## Results for crystals that contain selenium: effective hole mass and effective electron mass

For 16 crystals that contain selenium, the effective hole mass and effective electron mass were calculated with LDA using SIESTA, and the results are given below. Structural relaxation had been done earlier with r2SCAN, and those structures were used as input.

| crystal | structure | hole mass (mₑ) | electron mass (mₑ) |
|---|---|---|---|
| ZnCd4Te4Se | R3m | 0.108 | 0.04 |
| TaCu3SeS3 | R3m | 0.719 | 1.13 |
| Mg2SeS | Cm | 0.665 | 0.21 |
| IrSnSe | P2_1/c | 0.342 | 2.26 |
| Zn4TeSe2S | P3m1 | 0.249 | 0.10 |
| NaInSe2 | I-42d | 0.457 | 0.19 |
| NaIn2AgSe4 | I-4 | 0.261 | 0.10 |
| MgAg2GeSe4 | I-4 | 0.195 | 0.07 |
| Zn5PbSe6 | P3m1 | 0.407 | 0.81 |
| Cd6Te5Se | Cm | 0.125 | 0.04 |
| Cd4TeSeS2 | P1 | 0.170 | 0.06 |
| Zn2SeS | Cm | 0.369 | 0.13 |
| Cd2SeS | P3m1 | 0.207 | 0.07 |
| Mg5Hg3SeS7 | P3m1 | 0.401 | 0.14 |
| Zn2Cd4Te5Se | Pmm2 | 0.128 | 0.05 |
| Cd6Te3SeS2 | Cm | 0.134 | 0.05 |

A larger effective hole mass generally went together with a larger effective electron mass. One exception was NaInSe2: its effective hole mass was larger than that of IrSnSe (0.457 mₑ against 0.342 mₑ), yet its effective electron mass was smaller (0.19 mₑ against 2.26 mₑ).